**Table of maximum zone-centre phonon frequency without LO shift, mean nearest-neighbour distance and minimum optical phonon frequency for crystals that contain tin**

This table gives the maximum zone-centre phonon frequency without LO shift, mean nearest-neighbour distance and minimum optical phonon frequency of 15 crystals that contain tin. The values come from PET-MAD-S 1.6 calculations run in UPET 0.3.1.

```
crystal             max. phonon at Γ, no LO shift (cm⁻¹)  mean nearest-neighbour distance (Å)  min. optical phonon at Γ (cm⁻¹)
Si5GeSn2 (Cm)                                        450                                2.447                             76.5
Si6Ge3Sn7 (Pm)                                       443                                2.532                             25.6
Si7Sn9 (Pm)                                          438                                2.538                             33.0
SnP3 (R-3m)                                          388                                2.342                             76.4
Li2MgSn (P6_3/mmc)                                   361                                2.811                             22.6
LiAlPtSn (F-43m)                                     348                                2.754                            111.1
HfSnS4 (Imma)                                        334                                2.559                             49.6
ZnGeSn2P4 (I-4)                                      320                                2.431                             50.0
Cd2Sn2Sb3P (C2)                                      301                                2.665                             42.6
K2SnPbCl6 (P4/mmm)                                   252                                3.001                            −64.3
Li2In3Sn2Pb (Pmmm)                                   226                                3.173                             32.1
InAuPd2Sn2 (P-3m1)                                   175                                2.784                             38.3
Ge5SnTe6 (Pm)                                        161                                2.841                             38.4
CuPdSn8 (C222)                                       150                                2.777                             30.9
GeSn5Se6 (C2/m)                                      145                                2.919                            −79.3
```

The mean nearest-neighbour distance ranges from 2.342 Å for SnP3 to 3.173 Å for Li2In3Sn2Pb. In most cases, the crystal with the larger mean nearest-neighbour distance has the lower maximum zone-centre phonon frequency without LO shift. Some pairs break this pattern. Li2MgSn and Cd2Sn2Sb3P go against this tendency. Li2MgSn has the larger mean nearest-neighbour distance of the two (2.811 Å against 2.665 Å). Yet its maximum zone-centre phonon frequency without LO shift is higher (361 cm⁻¹ against 301 cm⁻¹). K2SnPbCl6 and CuPdSn8 form one more exception. With 3.001 Å, K2SnPbCl6 has a larger mean nearest-neighbour distance than CuPdSn8 with 2.777 Å. Even so, K2SnPbCl6 has a higher maximum zone-centre phonon frequency without LO shift, at 252 cm⁻¹ against 150 cm⁻¹. Li2MgSn and InAuPd2Sn2 agree closely in mean nearest-neighbour distance, with 2.811 Å and 2.784 Å. They differ clearly in maximum zone-centre phonon frequency without LO shift, with 361 cm⁻¹ and 175 cm⁻¹.

Some phonon frequencies in the table may be negative. These are imaginary frequencies. Their presence means that the structure is unstable in the form given.